Band gap and volume per atom across crystals that contain cerium

Below are band gap and volume per atom of 6 crystals that contain cerium. None of the values is measured. They were computed in VASP 6.6.1 with r2SCAN+rVV10. Mean atomic mass is derived from the formula. It is not an output of the calculations.

| crystal | band gap (eV) | volume per atom (Å³) | mean atomic mass (u) |
|---|---|---|---|
| Ce2HfO6 (P-3m1) | 1.9 | 12.361 | 61.6 |
| Ce2ZrO6 (P-3m1) | 2.1 | 12.492 | 51.9 |
| CePdSn (half-Heusler) | 0.2 | 24.609 | 121.8 |
| CeO2 (fluorite) | 2.2 | 13.283 | 57.4 |
| CeRuPO (P4/nmm) | 0.0 | 15.949 | 72.0 |
| Ce2TiO6 (P-3m1) | 1.3 | 11.920 | 47.1 |

For volume per atom, CePdSn leads with 24.609 Å³. Ce2TiO6 comes last with 11.920 Å³. The mean atomic mass and the volume per atom tend to rise together. Crystals with a higher mean atomic mass mostly have a larger volume per atom. The trend fails for Ce2HfO6 and Ce2ZrO6. By mean atomic mass, Ce2HfO6 is ahead: 61.6 u against 51.9 u. By volume per atom, the result is smaller for Ce2HfO6: 12.361 Å³ against 12.492 Å³. Along Ce2TiO6 11.920 Å³, Ce2ZrO6 12.492 Å³, Ce2HfO6 12.361 Å³, one element moves down a group. The volume per atom neither rises nor falls all the way.